Below are 6 crystals of three elements with their effective hole mass, mean nearest-neighbour distance and transverse speed of sound. The values come from optPBE-vdW calculations in VASP. The mean atomic mass column is obtained from the formula, not from the calculations.

| crystal | hole mass (mₑ) | mean nearest-neighbour distance (Å) | transverse speed of sound (km/s) | mean atomic mass (u) |
|---|---|---|---|---|
| NbAlO4 (P2_12_12) | 1.6 | 1.93 | 4.539 | 30.65 |
| Ca3PbF8 (Pm-3m) | 2.3 | 2.42 | 2.717 | 39.95 |
| Mg2TaN3 (C2/m) | 0.5 | 2.15 | 4.403 | 45.26 |
| CaPb3F8 (Pm-3m) | 2.5 | 2.48 | 1.949 | 67.81 |
| NaAlTe2 (I-42d) | 0.5 | 2.77 | 1.428 | 76.29 |
| ZnBeTe2 (P3m1) | 0.3 | 2.53 | 2.308 | 82.40 |

On the whole, the transverse speed of sound is lower where the mean nearest-neighbour distance is larger. ZnBeTe2 and CaPb3F8 go against this: ZnBeTe2 has the larger mean nearest-neighbour distance (2.53 Å against 2.48 Å), yet its transverse speed of sound is higher (2.308 km/s against 1.949 km/s). At 4.539 km/s, the transverse speed of sound of NbAlO4 is the highest in the table. That of NaAlTe2, 1.428 km/s, is the lowest.